Here are volume per atom, formation energy and net spin moment per atom for 7 crystals that contain germanium. None of these are measured. They were calculated with PBE+U in VASP.

```
crystal	structure	volume per atom (Å³)	formation energy (eV/atom)	net moment per atom (μB)
EuIr6Ge4	P-6m2	16.29	-0.395	0.6
Na2NiGeO4	Pc	13.83	-1.879	0.2
Mg3CoGe2O8	P2_1/c	11.30	-2.477	0.2
Na2Co5Ge4O14	P-1	13.10	-1.780	0.1
TiFe4GeO8	I-4m2	11.29	-2.111	0.0
Fe6PtGe2O9	I-42m	13.85	-1.356	0.0
Mg2CoGe2O7	P-42_1m	13.00	-2.141	0.0
```

As a rule, a higher formation energy comes with a larger volume per atom. The rule is not strict. The tendency does not hold for Na2Co5Ge4O14 and Na2NiGeO4. The formation energy is -1.780 eV/atom for Na2Co5Ge4O14 and -1.879 eV/atom for Na2NiGeO4. The volume per atom is 13.10 Å³ for Na2Co5Ge4O14 and 13.83 Å³ for Na2NiGeO4, so smaller for Na2Co5Ge4O14. The largest volume per atom in the table belongs to EuIr6Ge4. The smallest belongs to TiFe4GeO8.